For 8 crystals that contain magnesium we computed the shear modulus, elastic constant C11, phonon-limited resistivity at 300 K and product of resistivity and mean free path with PBEsol in the unnamed code, and the results are collected in the table.

| crystal | shear modulus (GPa) | C11 (GPa) | resistivity from phonons at 300 K (μΩ cm) | resistivity × mean free path (×10⁻¹⁶ Ω m²) |
|---|---|---|---|---|
| Y3Mg2Al (P-3m1) | 30.78 | 110.44 | 54 | 16.7 |
| MgScCu2 (Heusler) | 41.04 | 122.75 | 14 | 9.1 |
| MgSc (CsCl type) | 29.98 | 66.77 | 27 | 9.9 |
| Y3Mg2Zn (P-3m1) | 25.28 | 94.28 | 75 | 15.1 |
| Lu3MgO (Pm-3m) | 56.65 | 149.37 | 30 | 19.2 |
| Y3Mg2Sn (P-3m1) | 28.36 | 110.69 | 53 | 26.0 |
| MgZnSn (half-Heusler) | 25.12 | 83.81 | 13 | 19.9 |
| MgZr2Ti (P4/mmm) | 36.90 | 153.23 | 41 | 13.4 |

Sorted from the highest shear modulus to the lowest shear modulus, the list starts with Lu3MgO at 56.65 GPa and ends with MgZnSn at 25.12 GPa. If you compare two crystals from the table, the one with the higher elastic constant C11 usually also has the higher shear modulus. Compare Y3Mg2Zn with MgSc. Although Y3Mg2Zn has a higher elastic constant C11 (94.28 GPa versus 66.77 GPa), its shear modulus is lower (25.28 GPa versus 29.98 GPa). The 3 crystals that contain yttrium have a mean shear modulus of 28.14 GPa, the others one of 37.94 GPa.